Survey of distance to the site's neighbours, substitution energy and change in volume per atom across arsenic-doped crystals

The table lists 17 arsenic-doped crystals with their distance to the site's neighbours, substitution energy and change in volume per atom. All values were calculated with PBEsol in VASP 6.6.1.

```
crystal     crystal structure                      defect  mean distance to neighbours (Å)  substitution energy (eV)  change in volume (%)
Te2S                       C2  As-doped, cell of 24 atoms                           2.3136                       0.2                  −2.7
CdHgTeS                   R3m  As-doped, cell of 28 atoms                           2.5569                       1.1                  −1.8
K3BiO3                  P2_13  As-doped, cell of 28 atoms                           1.7948                      −1.3                  −1.5
Cu3SbSe4                I-42m  As-doped, cell of 32 atoms                           2.4984                       0.3                  −1.3
InSb              zinc blende  As-doped, cell of 32 atoms                           2.6742                      −0.1                  −1.3
Nb2SnC               P6_3/mmc  As-doped, cell of 32 atoms                           3.0434                      −0.3                  −1.2
Cd2HgTe2Se               P3m1  As-doped, cell of 24 atoms                           2.5885                       1.6                  −0.7
BaNiSe2                  R-3m  As-doped, cell of 32 atoms                           2.4307                       1.0                  −0.6
Cd4TeSe3                   Cm  As-doped, cell of 32 atoms                           2.5841                       1.9                  −0.3
Si2GeC                     Cm  As-doped, cell of 24 atoms                           2.3843                       0.0                  −0.2
Si                       C2/m  As-doped, cell of 32 atoms                           2.4143                       0.5                   0.2
Si3C                     P3m1  As-doped, cell of 36 atoms                           2.0428                       0.8                   0.4
Li2MgSi                 P-43m  As-doped, cell of 32 atoms                           2.9789                      −0.8                   0.6
TiMoP2                   Imm2  As-doped, cell of 36 atoms                           2.5232                       0.8                   0.7
PtSnS                   P2_13  As-doped, cell of 24 atoms                           2.5194                       0.9                   0.8
InPd5P                 P4/mmm  As-doped, cell of 28 atoms                           2.4642                       0.7                   1.1
Ti8Si7Ge                 Fmmm  As-doped, cell of 32 atoms                           2.7990                       0.0                   1.8
```

Knowing the change in volume per atom of a crystal in this table does not tell us much about its distance to the site's neighbours. The distance to the site's neighbours reaches its maximum for As-doped Nb2SnC and its minimum for As-doped K3BiO3. The two values are 3.0434 Å and 1.7948 Å. The defect energies are for neutral defects. Atoms are taken to be exchanged with the pure elements.